Each row of the table is one of 10 crystals that contain tungsten. The columns hold density, mean nearest-neighbour distance and formation energy. These were obtained from calculations with LDA in VASP.

```
crystal   structure  density (g/cm³)  mean nearest-neighbour distance (Å)  formation energy (eV/atom)
FeW3           R-3m           17.497                                 2.65                        0.15
W3Mo          Fm-3m           17.438                                 2.72                       -0.01
Hf2W           Cmmm           16.252                                 2.79                        0.12
TaW2N3        P-6m2           16.114                                 2.18                       -0.85
PtWSi          Cmcm           15.557                                 2.55                       -0.02
TaNbWP3        P3m1           10.227                                 2.48                       -0.89
Ag4WO4       I4/mmm            9.445                                 2.08                       -0.85
Ti3WC4       I4/mmm            7.986                                 2.13                       -0.77
CsW2O6        Fd-3m            7.297                                 2.07                       -2.52
V4WMoO16         C2            4.521                                 1.74                       -2.47
```

For FeW3, the density is 17.497 g/cm³. No other crystal in the table reaches this value. At the other end, V4WMoO16 has the lowest density, 4.521 g/cm³. In this table, a larger mean nearest-neighbour distance tends to go with a higher density. The tendency has exceptions.

The tendency does not hold for every pair. For Hf2W, the mean nearest-neighbour distance is larger than for FeW3 (2.79 Å and 2.65 Å), but the density is lower (16.252 g/cm³ and 17.497 g/cm³). The mean density is 7.088 g/cm³ for the 3 crystals that contain oxygen and 14.439 g/cm³ for all others.